**Table of elastic constant C44, Poisson's ratio and density for crystals that contain niobium**

Below are PBEsol values of elastic constant C44, Poisson's ratio and density for 8 crystals that contain niobium, all calculated with the unnamed code.

| crystal | C44 (GPa) | Poisson's ratio | density (g/cm³) |
|---|---|---|---|
| NaLiNb2O6 (R3) | 23.0 | 0.2999 | 4.3 |
| NaNbO3 (R3c) | 40.9 | 0.3033 | 4.6 |
| NbVO4 (I4_1md) | 108.1 | 0.3019 | 5.3 |
| NbTe2 (CdI2 type) | 24.1 | 0.2022 | 7.6 |
| Cs2TaNbO6 (P4/mmm) | 114.8 | 0.2303 | 7.7 |
| NbAlCoCu (P4mm) | 129.9 | 0.2948 | 7.7 |
| Nb7Ru (I4/mmm) | 56.8 | 0.3453 | 9.2 |
| Nb3Al2W3 (R32) | 118.4 | 0.3002 | 11.4 |

The density is usually higher where the elastic constant C44 is higher. Cs2TaNbO6 runs against this trend: its elastic constant C44 is higher than that of Nb7Ru (114.8 GPa against 56.8 GPa), yet its density is lower (7.7 g/cm³ against 9.2 g/cm³). Of all entries, NbAlCoCu has the highest elastic constant C44, at 129.9 GPa, and NaLiNb2O6 the lowest elastic constant C44, at 23.0 GPa.